Table of minimum direct gaps for crystals that contain sodium

For 11 crystals that contain sodium, the minimum direct gaps were computed with LDA using CP2K 2026.2, and the results are collected in the following table. The geometries were taken from an earlier relaxation with PBEsol. The mean atomic mass listed for each crystal is fixed by its formula rather than computed.

| crystal | mean atomic mass (u) | minimum direct gap (eV) |
|---|---|---|
| NaBiTe2 (R3m) | 121.79 | 1.1 |
| NaSbTe2 (R-3m) | 99.99 | 1.0 |
| K2Na2I2O (I4/mmm) | 56.28 | 1.3 |
| Na2Si2Se5 (Cmcm) | 55.22 | 2.3 |
| Na4HgP2 (R-3m) | 50.64 | 1.0 |
| Na3PS4 (I-43m) | 28.52 | 2.0 |
| NaAs3H2O9 (P-1) | 26.25 | 2.7 |
| Na3CuO3 (P4_2/mnm) | 25.79 | 1.2 |
| NaC (I4_1/acd) | 17.50 | 3.5 |
| NaN3 (C2/m) | 16.25 | 4.3 |
| NaH2ClO (Cmcm) | 15.29 | 4.9 |

The mean atomic masses roughly run against the minimum direct gaps, with the lower mean atomic masses found mostly among the crystals of larger minimum direct gap. A counterexample is Na2Si2Se5, whose minimum direct gap (2.3 eV) is larger than that of Na3CuO3 (1.2 eV) but whose mean atomic mass (55.22 u) is higher than the value for Na3CuO3 (25.79 u).

Whether each of these crystals can be synthesised is not established by such calculations. Some are known only as hypothetical structures.